# Calculated formation energy and effective hole mass of crystals of space group Pmm2

For 7 crystals of space group Pmm2, the formation energy and effective hole mass were obtained from rev-vdW-DF2 calculations carried out with Quantum ESPRESSO 7.5, and the results are collected in the following table.

```
crystal    formation energy (eV/atom)  hole mass (mₑ)
Al2GaBN4                       -0.566             2.2
Ga2B2PN3                       -0.068             1.1
W3MoSe8                        -0.610             0.9
WMo3S8                         -1.022             0.8
NbReW2S8                       -1.004             0.7
Al3Ga5N8                       -0.521             0.4
Al4B4AsN7                      -0.595             0.4
```

Those 3 crystals in the table that contain boron average 1.2 mₑ in effective hole mass, while the others average 0.7 mₑ. Knowing the formation energy of a crystal in the table gives little indication of its effective hole mass.